The table below collects the minimum direct gap and lattice parameter a of 9 crystals with the zinc-blende structure, all of which were calculated at the PW91 level with VASP.

| crystal | minimum direct gap (eV) | a (Å) |
|---|---|---|
| TiGe | 0.238 | 5.85 |
| CdSe | 0.476 | 6.20 |
| ZnO | 0.646 | 4.62 |
| ZnSe | 1.143 | 5.73 |
| CuI | 1.143 | 6.08 |
| GaN | 1.560 | 4.55 |
| BeTe | 3.635 | 5.67 |
| AlN | 4.041 | 4.40 |
| BN | 8.810 | 3.62 |

The data suggest that the lattice parameter a is generally smaller in crystals whose minimum direct gap is larger. A counterexample is provided by ZnSe, whose minimum direct gap is larger than that of ZnO (1.143 eV against 0.646 eV) while its lattice parameter a is larger (5.73 Å against 4.62 Å).